# Electron affinity, band gap, surface energy and ionisation energy of films that contain bromine

For 13 films that contain bromine, the table gives the electron affinity, band gap, surface energy and ionisation energy that r2SCAN calculations in GPAW 26.7.0 yield.

\begin{tabular}{lrrrrrr}
\hline
crystal & crystal structure & film & electron affinity (eV) & band gap (eV) & surface energy (J/m²) & ionisation energy (eV) \\
\hline
Rb2CuBr2Cl2(001) & Cmce & 10.7 Å & 5.515 & 0.814 & 0.16 & 6.3 \\
CsAuBr3(100) & I4/mmm & 15.3 Å & 5.249 & 1.153 & 0.14 & 6.4 \\
Cs2PtBr6(110) & Fm-3m & 7.5 Å & 4.792 & 1.881 & 0.12 & 6.7 \\
K2PtBr6(111) & Fm-3m & 6.1 Å & 4.760 & 1.815 & 0.08 & 6.6 \\
Mg4PBr5(10-10) & P-62m & 13.6 Å & 2.861 & 2.927 & 0.13 & 5.8 \\
KBrO3(11-20) & R3m & 11.9 Å & 2.344 & 4.446 & 0.20 & 6.8 \\
RbBrO3(11-20) & R3m & 9.2 Å & 2.229 & 4.690 & 0.22 & 6.9 \\
Cs2MgCdBr6(10-10) & P-3m1 & 19.7 Å & 2.108 & 4.001 & 0.10 & 6.1 \\
BaBr2(001) & Pnma & 19.7 Å & 1.609 & 4.905 & 0.25 & 6.5 \\
H4BrN(110) & P-43m & 5.6 Å & 1.491 & 4.454 & 0.20 & 5.9 \\
RbBr(110) & rock salt & 14.9 Å & 1.261 & 4.445 & 0.23 & 5.7 \\
SrBrF(100) & P4/nmm & 6.3 Å & 1.251 & 4.418 & 0.58 & 5.7 \\
SrHBr(100) & P4/nmm & 10.5 Å & 1.200 & 4.265 & 0.51 & 5.5 \\
\hline
\end{tabular}

The smallest band gap belongs to Rb2CuBr2Cl2(001) (0.814 eV), the largest band gap to BaBr2(001) (4.905 eV). In most cases, a crystal with a larger electron affinity shows a smaller band gap. The tendency does not hold for RbBrO3(11-20) and SrHBr(100). Although RbBrO3(11-20) has a larger electron affinity (2.229 eV against 1.200 eV), its band gap is larger than that of SrHBr(100) (4.690 eV against 4.265 eV). Splitting the table, we find a mean band gap of 2.345 eV for the 3 crystals that contain caesium and of 3.718 eV for all others.